The following table contains calculated values of mean nearest-neighbour distance and surface energy for 17 films that contain aluminium. The calculations were carried out in MACE with MACE-MPA-0.

```json
[
  {"crystal": "Al6Ni5Pd(001)", "crystal structure": "C2/m", "film": "6.1 Å", "mean nearest-neighbour distance (Å)": 2.48, "surface energy (J/m²)": 1.5},
  {"crystal": "AlNiCu2(11-20)", "crystal structure": "R-3m", "film": "6.5 Å", "mean nearest-neighbour distance (Å)": 2.47, "surface energy (J/m²)": 1.4},
  {"crystal": "Nb2AlC(10-10)", "crystal structure": "P6_3/mmc", "film": "5.4 Å", "mean nearest-neighbour distance (Å)": 2.25, "surface energy (J/m²)": 2.5},
  {"crystal": "Al2CoCu(110)", "crystal structure": "P4/mmm", "film": "4.0 Å", "mean nearest-neighbour distance (Å)": 2.49, "surface energy (J/m²)": 1.6},
  {"crystal": "Al2O3(11-20)", "crystal structure": "R-3c", "film": "4.8 Å", "mean nearest-neighbour distance (Å)": 1.81, "surface energy (J/m²)": 1.7},
  {"crystal": "AlCo(100)", "crystal structure": "Pmmn", "film": "8.0 Å", "mean nearest-neighbour distance (Å)": 2.41, "surface energy (J/m²)": 1.8},
  {"crystal": "AlNi(11-20)", "crystal structure": "R-3m", "film": "8.2 Å", "mean nearest-neighbour distance (Å)": 2.45, "surface energy (J/m²)": 1.6},
  {"crystal": "AlCu(10-11)", "crystal structure": "R-3m", "film": "9.6 Å", "mean nearest-neighbour distance (Å)": 2.48, "surface energy (J/m²)": 0.9},
  {"crystal": "AlGa2P2N(11-20)", "crystal structure": "P3m1", "film": "3.6 Å", "mean nearest-neighbour distance (Å)": 2.11, "surface energy (J/m²)": 0.4},
  {"crystal": "CrAlMo(110)", "crystal structure": "I4mm", "film": "8.7 Å", "mean nearest-neighbour distance (Å)": 2.53, "surface energy (J/m²)": 2.1},
  {"crystal": "InAlN2(11-20)", "crystal structure": "R-3m", "film": "9.2 Å", "mean nearest-neighbour distance (Å)": 1.98, "surface energy (J/m²)": 1.3},
  {"crystal": "LiAlSi(001)", "crystal structure": "P4/nmm", "film": "13.2 Å", "mean nearest-neighbour distance (Å)": 2.61, "surface energy (J/m²)": 0.4},
  {"crystal": "AlGa4As5(010)", "crystal structure": "Cm", "film": "8.2 Å", "mean nearest-neighbour distance (Å)": 2.46, "surface energy (J/m²)": 0.6},
  {"crystal": "Al5In(010)", "crystal structure": "C2/m", "film": "13.6 Å", "mean nearest-neighbour distance (Å)": 2.84, "surface energy (J/m²)": 0.9},
  {"crystal": "CaAlSi(11-20)", "crystal structure": "P-6m2", "film": "12.6 Å", "mean nearest-neighbour distance (Å)": 2.68, "surface energy (J/m²)": 1.0},
  {"crystal": "Al2AsP(11-20)", "crystal structure": "P3m1", "film": "11.9 Å", "mean nearest-neighbour distance (Å)": 2.37, "surface energy (J/m²)": 0.6},
  {"crystal": "TiAl2(010)", "crystal structure": "Cmmm", "film": "18.1 Å", "mean nearest-neighbour distance (Å)": 2.73, "surface energy (J/m²)": 1.7}
]
```

The largest mean nearest-neighbour distance in the table is found for Al5In(010) (2.84 Å), and the smallest mean nearest-neighbour distance for Al2O3(11-20) (1.81 Å). If the surface energy and the mean nearest-neighbour distance of the crystals are compared, no clear pattern is found.